# Computed formation energy and effective hole mass of crystals that contain gallium

Gathered in the table are 11 crystals that contain gallium, together with their formation energy and effective hole mass as calculated with VASP 6.6.1 using PBEsol.

\begin{tabular}{lrr}
\hline
crystal & formation energy (eV/atom) & hole mass (mₑ) \\
\hline
MgAl3GaCdO8 (R3m) & -2.5943 & 1.21 \\
Ba4Y2ScGaSe10 (Cm) & -1.7955 & 0.43 \\
Cs2LiGaCl6 (R-3m) & -1.7082 & 1.62 \\
AlGaS3 (Pmn2\_1) & -0.7472 & 1.13 \\
Al2Ga5InN8 (I-4m2) & -0.7309 & 0.44 \\
GaAgSeS (Cc) & -0.4634 & 0.21 \\
Al2Ga2As3P (P-4m2) & -0.4005 & 0.19 \\
Al2Ga5As4P3 (R3m) & -0.3829 & 0.17 \\
Al3GaInAs5 (Imm2) & -0.3498 & 0.16 \\
Al3GaSb2As2 (Pmm2) & -0.2217 & 0.14 \\
Al2GaSb3 (Cc) & -0.1109 & 0.13 \\
\hline
\end{tabular}

The formation energy spans the range from -2.5943 eV/atom for MgAl3GaCdO8 to -0.1109 eV/atom for Al2GaSb3. The data suggest that the formation energy is generally lower in crystals whose effective hole mass is larger. A counterexample is provided by AlGaS3, whose effective hole mass is larger than that of Ba4Y2ScGaSe10 (1.13 mₑ against 0.43 mₑ) while its formation energy is higher (-0.7472 eV/atom against -1.7955 eV/atom).